## Computed mean nearest-neighbour distance, density and formation energy for crystals of space group P3m1

The table lists the mean nearest-neighbour distance, density and formation energy of 15 crystals of space group P3m1, calculated with PET-OMat-S in UPET.

```
crystal     mean nearest-neighbour distance (Å)  density (g/cm³)  formation energy (eV/atom)
Ga2In2As3P                                 2.52            5.001                      -0.264
Co5Ir5Ru2                                  2.56           15.430                       0.075
CoPd                                       2.55           10.304                       0.042
AlInAsP3                                   2.41            3.679                      -0.127
TiCdN2                                     2.11            6.313                      -0.577
HgGeAsN                                    2.13            7.264                       0.400
KLiS2                                      2.58            1.851                      -0.806
Al3CoNiAg                                  2.50            6.353                      -0.349
Al2GaAsP2                                  2.40            3.317                      -0.516
Ga3SbP2                                    2.43            4.579                      -0.255
NaCu4Se2S2                                 2.38            5.023                      -0.326
Co7SiGe                                    2.37            8.513                      -0.138
MoGeC2                                     2.00            6.359                       0.508
MgZn3Te4                                   2.69            4.927                      -0.566
TaCoW                                      2.63           15.435                       0.279
```

Of all entries, MoGeC2 reaches the highest formation energy (0.508 eV/atom), while KLiS2 shows the lowest (-0.806 eV/atom). The table shows a tendency for the density to increase along with the formation energy. AlInAsP3 departs from this tendency: its formation energy is higher than that of TiCdN2 (-0.127 eV/atom against -0.577 eV/atom), yet its density is lower (3.679 g/cm³ against 6.313 g/cm³). Likewise, Ga3SbP2 reaches a higher formation energy than Al3CoNiAg, -0.255 eV/atom compared with -0.349 eV/atom, while its density is lower, with 4.579 g/cm³ for Ga3SbP2 and 6.353 g/cm³ for Al3CoNiAg. Among the 3 crystals that contain germanium, the mean formation energy is 0.257 eV/atom, against -0.282 eV/atom for all other entries.